Films that contain lithium and their calculated surface energy and mean nearest-neighbour distance

The table below lists the surface energy and mean nearest-neighbour distance of 8 films that contain lithium. All values were calculated with PET-MAD-S 1.6+D3(BJ) in UPET.

\begin{tabular}{lrrrr}
\hline
crystal & crystal structure & film & surface energy (J/m²) & mean nearest-neighbour distance (Å) \\
\hline
LiAlO2(001) & P4\_12\_12 & 4.7 Å & 2.026 & 1.73 \\
CaLi2SiO4(100) & I-42m & 5.0 Å & 1.330 & 1.77 \\
Li2TiF6(001) & P4\_2/mnm & 13.4 Å & 0.481 & 1.88 \\
Li2S(111) & antifluorite & 13.1 Å & 0.598 & 2.42 \\
LiBr(10-10) & wurtzite & 10.7 Å & 0.282 & 2.45 \\
LiZnSb(10-10) & P6\_3mc & 11.6 Å & 1.191 & 2.63 \\
Li2Te(111) & antifluorite & 7.4 Å & 0.391 & 2.74 \\
LiI(110) & rock salt & 8.4 Å & 0.311 & 2.77 \\
\hline
\end{tabular}

The largest mean nearest-neighbour distance in the table belongs to LiI(110), with 2.77 Å, and the smallest mean nearest-neighbour distance to LiAlO2(001), with 1.73 Å. In most cases, a larger mean nearest-neighbour distance goes together with a lower surface energy. LiZnSb(10-10) is an exception to this trend: its mean nearest-neighbour distance is larger than that of Li2TiF6(001) (2.63 Å against 1.88 Å), yet its surface energy is higher (1.191 J/m² against 0.481 J/m²). Li2Te(111) and LiBr(10-10) are likewise an exception, since Li2Te(111) has the larger mean nearest-neighbour distance, 2.74 Å compared with 2.45 Å, but a surface energy that is higher: 0.391 J/m² compared with 0.282 J/m².